## Calculated ionisation energy, electron affinity and minimum direct gap of films with (11-20) faces

For 9 films with (11-20) faces I computed ionisation energy, electron affinity and minimum direct gap at the HSE06@PBE level in GPAW 26.7.0. The table gives the values. Before these calculations, I had relaxed the crystal structures with r2SCAN.

| crystal | crystal structure | film | ionisation energy (eV) | electron affinity (eV) | minimum direct gap (eV) |
|---|---|---|---|---|---|
| Cs4CdAsP(11-20) | R3m | 15.5 Å | 2.7 | 1.76 | 1.020 |
| NaTaN2(11-20) | R-3m | 4.7 Å | 4.3 | 2.59 | 1.727 |
| InAlN2(11-20) | R3m | 9.9 Å | 6.0 | 4.04 | 1.965 |
| Si4GeSn(11-20) | P3m1 | 6.1 Å, H-capped | 5.2 | 3.08 | 2.081 |
| Cs2O(11-20) | R-3m | 18.6 Å | 3.3 | 1.18 | 2.180 |
| MgCdTe2(11-20) | P3m1 | 6.9 Å | 6.1 | 3.21 | 2.863 |
| NaBiS2(11-20) | R-3m | 4.1 Å | 5.5 | 2.38 | 3.307 |
| AlBN2(11-20) | R3m | 8.5 Å | 6.0 | 2.12 | 3.886 |
| NaBiF4(11-20) | R-3m | 8.0 Å | 7.6 | 1.75 | 5.850 |

Of all the crystals, NaBiF4(11-20) has the largest minimum direct gap, at 5.850 eV, and Cs4CdAsP(11-20) has the smallest, at 1.020 eV. Crystals with a higher ionisation energy mostly have a larger minimum direct gap as well. InAlN2(11-20) and Cs2O(11-20) are an exception. InAlN2(11-20) has the higher ionisation energy (6.0 eV against 3.3 eV). Yet its minimum direct gap is smaller, at 1.965 eV against 2.180 eV. The mean minimum direct gap is 3.628 eV for the 3 crystals that contain sodium and 2.333 eV for those that do not.